The table below lists the band gap, electron affinity and ionisation energy of 11 films that contain arsenic, which I calculated with r2SCAN in GPAW. Structure relaxation was done earlier, with PBEsol.

```
crystal,crystal structure,film,band gap (eV),electron affinity (eV),ionisation energy (eV)
Ga3AsP2(11-20),P3m1,3.9 Å,2.06,3.663,5.719
In2SbAs(11-20),R3m,4.5 Å,1.56,3.587,5.143
AlGa2AsP2(11-20),P3m1,5.9 Å,0.61,5.019,5.627
BeGeAs2(11-20),R3m,3.8 Å,1.11,4.443,5.558
AlGa2As3(010),Imm2,6.0 Å,0.51,4.980,5.486
GaAlAs2(11-20),R3m,4.0 Å,2.02,3.672,5.694
Al2GaAs3(010),Imm2,6.0 Å,0.52,4.886,5.408
Ga4InAs2P3(010),Cm,4.0 Å,2.01,3.621,5.627
AlGaInAs3(010),Cm,8.2 Å,1.41,3.953,5.358
Al7Sb2As5(110),–,"14 Å, Sb at the surface",0.52,4.424,4.941
AlGa3As2P2(010),Cm,9.8 Å,1.14,4.356,5.494
```

Of all entries, AlGa2AsP2(11-20) comes out with the largest electron affinity (5.019 eV). The smallest electron affinity is that of In2SbAs(11-20), at 3.587 eV. Sorting by electron affinity roughly reverses the order by band gap, since larger electron affinities tend to come with smaller band gaps. An exception is Ga3AsP2(11-20): its electron affinity is larger than that of In2SbAs(11-20) (3.663 eV against 3.587 eV), yet its band gap is larger (2.06 eV against 1.56 eV). The 3 crystals that contain indium have a mean electron affinity of 3.720 eV, the others one of 4.430 eV.